Calculations with SevenNet-0 in SevenNet 0.13.0 give the Poisson's ratio, mean nearest-neighbour distance and elastic constant C12 of the 12 crystals with the rock-salt structure listed here.

| crystal | Poisson's ratio | mean nearest-neighbour distance (Å) | C12 (GPa) |
|---|---|---|---|
| ZrN | 0.3278 | 2.308 | 160.5 |
| ScN | 0.2638 | 2.256 | 119.1 |
| NiS | 0.4334 | 2.370 | 117.8 |
| HfGe | 0.3596 | 2.715 | 42.9 |
| YAs | 0.2946 | 2.922 | 36.8 |
| ScP | 0.2798 | 2.661 | 32.3 |
| LaAs | 0.3154 | 3.090 | 30.2 |
| SnS | 0.3425 | 2.925 | 23.4 |
| ScBi | 0.3611 | 3.023 | 20.4 |
| SnSe | 0.3201 | 3.029 | 15.0 |
| SnTe | 0.2591 | 3.205 | 11.1 |
| RbCl | 0.2576 | 3.356 | 5.2 |

The mean nearest-neighbour distance and the elastic constant C12 broadly move in opposite directions: where the mean nearest-neighbour distance is larger, the elastic constant C12 is mostly lower. The trend does not hold everywhere. Compared with ScBi, LaAs has a larger mean nearest-neighbour distance (3.090 Å against 3.023 Å), but its elastic constant C12 is higher (30.2 GPa against 20.4 GPa). A steady fall in elastic constant C12 is seen in SnS 23.4 GPa, SnSe 15.0 GPa, SnTe 11.1 GPa, where one element moves down its group and the rest stays unchanged.